Calculated distance to the site's neighbours and change in volume per atom for point defects in crystals that contain sulfur

The table below lists the distance to the site's neighbours and change in volume per atom of 13 point defects in crystals that contain sulfur, calculated with Stillinger-Weber in LAMMPS 22 Jul 2025.

```
crystal	crystal structure	defect	mean distance to neighbours (Å)	change in volume (%)
Zn2Cd2HgS5	R3m	Te-doped, cell of 30 atoms	2.6569	2.751
Zn5HgSeS5	P3m1	Te-doped, cell of 48 atoms	2.5736	1.740
Cd3SeS2	Cm	Te-doped, cell of 36 atoms	2.7171	1.207
CdHgS2	P6_3mc	Se-doped, cell of 32 atoms	2.5913	0.677
ZnS	wurtzite	12.5% Te	2.5598	6.334
Zn4Te2SeS	P3m1	Cd-doped, cell of 32 atoms	2.6203	1.010
ZnHgS2	Cm	Se-doped, cell of 36 atoms	2.5124	0.745
Cd3Hg3Se5S	P3m1	Te-doped, cell of 36 atoms	2.7465	1.181
CdHgSeS	P3m1	Te-doped, cell of 36 atoms	2.7303	1.075
CdS	zinc blende	Se-doped, cell of 32 atoms	2.5897	0.685
Cd5Se2S3	R3m	Te-doped, cell of 30 atoms	2.7219	1.445
Zn2Cd2SeS3	R3m	Hg-doped, cell of 48 atoms	2.5114	0.059
Zn3SeS2	Imm2	Cd-doped, cell of 30 atoms	2.5231	1.291
```

Within this set, the change in volume per atom does not follow the distance to the site's neighbours in any clear way. The change in volume per atom is largest for ZnS with 12.5% Te and smallest for Hg-doped Zn2Cd2SeS3, at 6.334 % and 0.059 % respectively.